## Crystals of 5 elements compared by mean nearest-neighbour distance and maximum atomic spin moment

The table lists the mean nearest-neighbour distance and maximum atomic spin moment of 11 crystals of 5 elements, calculated with PBEsol in the unnamed plane-wave code.

| crystal | structure | mean nearest-neighbour distance (Å) | max. spin moment of an atom (μB) |
|---|---|---|---|
| MnCuAgSiTe4 | I-4 | 2.58 | 4.199 |
| Co2NiCu8Ag4Rh | P4mm | 2.58 | 1.530 |
| AlGaCo2Cu2Ru2 | P4mm | 2.48 | 1.086 |
| MnFe4Co6Ni4Pd | Fmmm | 2.45 | 2.893 |
| Mg4CoNiIr10B4 | P4/m | 2.28 | 1.783 |
| KEuHfNbO6 | F-43m | 2.17 | 6.726 |
| Ta2AlRuPb4O12 | I4/mmm | 2.09 | 0.550 |
| SrCaZrRuO6 | I-4 | 2.09 | 1.055 |
| TiVMnFeO6 | R3 | 1.91 | 3.641 |
| TiZn3NiSiO8 | R3m | 1.83 | 1.514 |
| Li2V2MnFeO8 | C2/m | 1.79 | 3.794 |

The maximum atomic spin moment ranges from 0.550 μB for Ta2AlRuPb4O12 to 6.726 μB for KEuHfNbO6. Across these crystals, the mean nearest-neighbour distance does not follow the maximum atomic spin moment in any clear way. Crystals that contain ruthenium (3 of them) reach a mean maximum atomic spin moment of 0.897 μB, against 3.260 μB for the rest.